Calculated bulk modulus, minimum optical phonon frequency, formation energy and shear modulus for crystals of four elements

For 9 crystals of four elements I give here the bulk modulus, minimum optical phonon frequency, formation energy and shear modulus. The values come from my own calculations with PET-MAD-S 1.6, run in UPET.

```json
[
  {"crystal": "YSc2AlN4", "structure": "Cm", "bulk modulus (GPa)": 172.5, "min. optical phonon at Γ (cm⁻¹)": 129.9, "formation energy (eV/atom)": -1.8513, "shear modulus (GPa)": 111.74},
  {"crystal": "MgCdHg2S4", "structure": "Pmm2", "bulk modulus (GPa)": 56.6, "min. optical phonon at Γ (cm⁻¹)": 23.4, "formation energy (eV/atom)": -0.7337, "shear modulus (GPa)": 14.63},
  {"crystal": "Al3AsPN", "structure": "P3m1", "bulk modulus (GPa)": 94.7, "min. optical phonon at Γ (cm⁻¹)": 85.4, "formation energy (eV/atom)": -0.6220, "shear modulus (GPa)": 46.00},
  {"crystal": "MgCd2HgTe4", "structure": "Amm2", "bulk modulus (GPa)": 37.7, "min. optical phonon at Γ (cm⁻¹)": 13.3, "formation energy (eV/atom)": -0.6173, "shear modulus (GPa)": 10.49},
  {"crystal": "AlGaInP3", "structure": "Imm2", "bulk modulus (GPa)": 74.2, "min. optical phonon at Γ (cm⁻¹)": 76.6, "formation energy (eV/atom)": -0.5252, "shear modulus (GPa)": 41.43},
  {"crystal": "AlGa4Sb3As2", "structure": "R3m", "bulk modulus (GPa)": 54.8, "min. optical phonon at Γ (cm⁻¹)": 37.3, "formation energy (eV/atom)": -0.2978, "shear modulus (GPa)": 32.73},
  {"crystal": "Al3GaIn2Sb6", "structure": "Cm", "bulk modulus (GPa)": 47.9, "min. optical phonon at Γ (cm⁻¹)": 38.1, "formation energy (eV/atom)": -0.2305, "shear modulus (GPa)": 25.52},
  {"crystal": "AlGaIn2Sb4", "structure": "Pmm2", "bulk modulus (GPa)": 45.1, "min. optical phonon at Γ (cm⁻¹)": 44.7, "formation energy (eV/atom)": -0.2273, "shear modulus (GPa)": 23.27},
  {"crystal": "V2W2Si5Ge3", "structure": "Pm", "bulk modulus (GPa)": 177.9, "min. optical phonon at Γ (cm⁻¹)": 130.1, "formation energy (eV/atom)": -0.1904, "shear modulus (GPa)": 146.61}
]
```

Of the crystals listed, V2W2Si5Ge3 has the highest formation energy, -0.1904 eV/atom, and YSc2AlN4 the lowest, -1.8513 eV/atom. The bulk modulus does not follow the formation energy in any clear way here. The formation energy hardly differs between Al3AsPN (-0.6220 eV/atom) and MgCd2HgTe4 (-0.6173 eV/atom), yet the bulk modulus does: 94.7 GPa against 37.7 GPa. The 3 crystals that contain antimony have a mean formation energy of -0.2519 eV/atom. The others average -0.7567 eV/atom.